The following table holds results for 8 crystals of two elements, namely their volume per atom and density. These were computed with PET-OMAD-S in UPET 0.3.1. The mean atomic mass follows from the formula of each crystal, so it is known before any calculation is run.

| crystal | mean atomic mass (u) | volume per atom (Å³) | density (g/cm³) |
|---|---|---|---|
| BP (rock salt) | 20.89 | 9.8 | 3.5 |
| MgS (R3m) | 28.18 | 22.5 | 2.1 |
| ZrC (NiAs type) | 51.62 | 12.7 | 6.8 |
| Ge3C (P6_3mc) | 57.48 | 16.9 | 5.6 |
| SiGe2 (Cmcm) | 57.78 | 21.7 | 4.4 |
| ZrGa2 (Fddd) | 76.89 | 17.9 | 7.1 |
| SnTe (P6_3/mmc) | 123.16 | 38.8 | 5.3 |
| PdIr3 (Cu3Au type) | 170.77 | 14.1 | 20.1 |

As a general tendency, the mean atomic mass and the density rise together: crystals whose mean atomic mass is higher usually have a higher density. ZrC and SiGe2 are one counterexample. The mean atomic mass of SiGe2 (57.78 u) is higher than that of ZrC (51.62 u), but the density of SiGe2 (4.4 g/cm³) is lower than that of ZrC (6.8 g/cm³).

That SiGe2 is less dense than ZrC while having heavier atoms follows from the space they occupy. The volume per atom is 21.7 Å³ for SiGe2 and 12.7 Å³ for ZrC, and because density is mean atomic mass over volume per atom, the larger volume makes SiGe2 the less dense one. The highest density in the table belongs to PdIr3 (20.1 g/cm³), and the lowest to MgS (2.1 g/cm³).